Table of density, volume per atom and band gap for crystals of two elements

Calculations with PBE+D3 in CP2K give the density, volume per atom and band gap of the 7 crystals of two elements listed below. No calculation enters the mean atomic mass, which is fixed by the formula of each crystal.

\begin{tabular}{lrrrrr}
\hline
crystal & structure & density (g/cm³) & volume per atom (Å³) & band gap (eV) & mean atomic mass (u) \\
\hline
AgF2 & Pbca & 5.73 & 14.093 & 0.00 & 48.62 \\
SiC & rock salt & 4.05 & 8.210 & 0.00 & 20.05 \\
HgTe & zinc blende & 7.65 & 35.617 & 0.00 & 164.09 \\
SiSn & zinc blende & 4.36 & 27.977 & 0.51 & 73.40 \\
AlSb & zinc blende & 4.15 & 29.776 & 1.25 & 74.37 \\
SiO2 & fluorite & 4.17 & 7.968 & 1.82 & 20.03 \\
LiBr & rock salt & 3.60 & 20.038 & 5.03 & 43.42 \\
\hline
\end{tabular}

As a rule, though not without exceptions, a higher mean atomic mass goes with a larger volume per atom in this table. Compare AgF2 with LiBr: a higher mean atomic mass for AgF2 (48.62 u against 43.42 u) comes with a smaller volume per atom (14.093 Å³ against 20.038 Å³).